### Calculated values of density of states near the Fermi level and mean nearest-neighbour distance for a set of crystals of space group P3m1

The table below lists the density of states near the Fermi level and mean nearest-neighbour distance of 20 crystals of space group P3m1, all calculated with LDA in VASP.

| crystal | DOS within 0.2 eV of the Fermi level (states/eV per atom) | mean nearest-neighbour distance (Å) |
|---|---|---|
| Ti3Nb3C4 | 0.618 | 2.1087 |
| NbCr2Al2MoC2 | 0.603 | 2.1617 |
| TiTa3C4 | 0.514 | 2.0399 |
| HfNbCr2Al2C2 | 0.505 | 2.1850 |
| HfTiVN3 | 0.466 | 2.1009 |
| HfMoAsC | 0.457 | 2.3184 |
| Pd3Pt2Ge2Sn3 | 0.447 | 2.5817 |
| WSiC2 | 0.397 | 1.9155 |
| In2SbN | 0.394 | 2.3216 |
| ZrHfTaN3 | 0.333 | 2.2066 |
| ZrWN | 0.303 | 2.1440 |
| TaNbN2 | 0.251 | 1.9636 |
| VSiC2 | 0.243 | 1.8867 |
| WSi3C4 | 0.221 | 1.8943 |
| ZrTaNb2N4 | 0.203 | 2.1837 |
| Al3CuPt | 0.200 | 2.4619 |
| AlGa2AsN2 | 0.185 | 1.9956 |
| HfNbCN | 0.173 | 2.2085 |
| Ge3Pb | 0.172 | 2.5297 |
| Ga3As2N | 0.094 | 2.1830 |

Among the crystals in the table, Ti3Nb3C4 has the highest density of states near the Fermi level at 0.618 states/eV per atom, and Ga3As2N has the lowest at 0.094 states/eV per atom. If you compare mean nearest-neighbour distance with density of states near the Fermi level row by row, no consistent trend shows up. Similar mean nearest-neighbour distance does not guarantee similar density of states near the Fermi level: ZrHfTaN3 has 2.2066 Å and 0.333 states/eV per atom, while Ga3As2N has 2.1830 Å and 0.094 states/eV per atom. Grouping the rows helps here: the crystals that contain titanium, 3 in all, have a mean density of states near the Fermi level of 0.533 states/eV per atom, and the others have a mean of 0.305 states/eV per atom.